Calculations with PBE in FLEUR gave the band gap, effective hole mass and effective electron mass listed here for 7 crystals that contain nitrogen. The mean atomic mass is taken from the formula rather than from the calculations.

| crystal | mean atomic mass (u) | band gap (eV) | hole mass (mₑ) | electron mass (mₑ) |
|---|---|---|---|---|
| Al2B2AsPN2 (P3m1) | 26.2 | 0.39 | 0.325 | 0.3 |
| B2PN (P3m1) | 16.7 | 0.46 | 0.326 | 0.4 |
| HfInN2F (P-6m2) | 68.1 | 0.58 | 0.134 | 0.1 |
| Y2GaN3 (P-3m1) | 48.3 | 0.99 | 0.530 | 0.3 |
| Sc2AlGaN4 (Cm) | 30.3 | 1.04 | 0.426 | 0.4 |
| YAl2InN4 (P3m1) | 39.2 | 1.42 | 0.676 | 0.2 |
| Al5GaN6 (P31m) | 24.1 | 3.62 | 0.690 | 0.3 |

Of all entries, Al5GaN6 has the largest band gap (3.62 eV) and Al2B2AsPN2 the smallest (0.39 eV). Across the table, the band gap tends to be larger in crystals whose effective hole mass is larger. Al2B2AsPN2 and HfInN2F go against this tendency. The effective hole mass of Al2B2AsPN2 is larger (0.325 mₑ against 0.134 mₑ), yet its band gap is smaller: 0.39 eV against 0.58 eV.